The table holds calculated mean nearest-neighbour distance and elastic constant C33. It covers 10 crystals that contain magnesium. The method is MACE-MPA-0, and the program is MACE 0.3.16. Unlike the other columns, the mean atomic mass needs no calculation. It is fixed by the formula.

| crystal | structure | mean nearest-neighbour distance (Å) | C33 (GPa) | mean atomic mass (u) |
|---|---|---|---|---|
| MgScSe2I | I-4m2 | 2.6925 | 79.10 | 71 |
| Mg2GaCuTe4 | I-42m | 2.6861 | 55.54 | 87 |
| Mg4Te2SeS | R3m | 2.6232 | 81.69 | 58 |
| Mg6CdS7 | R-3m | 2.6163 | 134.08 | 34 |
| MgGeSe3 | R-3 | 2.6050 | 67.70 | 67 |
| MgCd4O5 | I-4 | 2.1076 | 112.38 | 55 |
| Mg3Cd5O8 | P3m1 | 2.0896 | 165.53 | 48 |
| MgTiN2 | P3m1 | 2.0324 | 370.07 | 25 |
| Mg2ScAl3O8 | R-3m | 1.9594 | 362.62 | 22 |
| MgIn2SiO6 | P-6m2 | 1.9290 | 145.82 | 38 |

The elastic constant C33 ranges from 55.54 GPa for Mg2GaCuTe4 to 370.07 GPa for MgTiN2. A higher elastic constant C33 tends to go with a lower mean atomic mass. Mg3Cd5O8 and Mg6CdS7 run against this tendency. The elastic constant C33 of Mg3Cd5O8 is higher, at 165.53 GPa against 134.08 GPa. Yet its mean atomic mass is higher, at 48 u against 34 u. For the 3 crystals that contain selenium, the elastic constant C33 averages 76.16 GPa. For all others it averages 192.29 GPa.